How crystals that contain indium compare in band gaps

Calculations with r2SCAN in VASP supply the band gaps of 8 crystals that contain indium, which the following table sets side by side. Before these calculations, r2SCAN+D3(BJ) relaxes the crystal structures. One column, the mean atomic mass, stands apart: the formula determines it, not the calculations.

```
crystal      structure  band gap (eV)  mean atomic mass (u)
In2S3             R-3m            1.0                  65.2
GaIn3Te2S2        P3m1            0.9                  91.7
In4TeSe2S           Cm            0.8                  97.1
GaIn5Te3Se3         Cm            0.8                 105.3
TaInSe2S2           Pm            0.4                  86.3
InB3N4            Imm2            0.3                  25.4
InB3N4            C2/m            0.0                  25.4
In2BiAs           P4mm            0.0                 128.4
```

In these crystals, the mean atomic mass does not follow the band gap in any clear way. On average, the band gap comes to 0.8 eV for the 4 crystals that contain sulfur and to 0.3 eV for the rest.